The 12 crystals of two elements in this table are compared by density and volume per atom. The calculations used PBE and were run in VASP. The mean atomic masses are determined by the formulas, not by the calculations.

```
crystal	structure	mean atomic mass (u)	density (g/cm³)	volume per atom (Å³)
Tl2Br	P6/mmm	162.89	8.08	33.5
GaP	Pm-3n	50.35	3.21	26.0
GaAs2	P-6m2	73.19	5.32	22.9
RuS2	Pn-3m	55.06	4.28	21.4
NaAl2	P6/mmm	25.65	2.00	21.3
Nb3Sn	I4/mmm	99.36	8.69	19.0
GaP	CsCl type	50.35	5.06	16.5
Be5Sn	P-6m2	27.30	3.56	12.8
Si4C	I4/mmm	24.87	3.32	12.4
AsO3	Cu3Au type	30.73	5.25	9.7
BO2	cubic Laves	14.27	2.57	9.2
Al2H3	P-3m1	11.40	2.14	8.8
```

As a rule, a higher mean atomic mass goes with a larger volume per atom, though not in every case. Nb3Sn and GaP (Pm-3n) run against this tendency. Although the mean atomic mass of Nb3Sn is higher, 99.36 u as against 50.35 u, its volume per atom (19.0 Å³) is smaller than that of GaP (Pm-3n) (26.0 Å³). Another exception is GaP (CsCl type). Its mean atomic mass of 50.35 u is higher than the 25.65 u of NaAl2, yet its volume per atom, 16.5 Å³, is smaller than that of NaAl2 (21.3 Å³). The volume per atom ranges from 8.8 Å³ for Al2H3 to 33.5 Å³ for Tl2Br.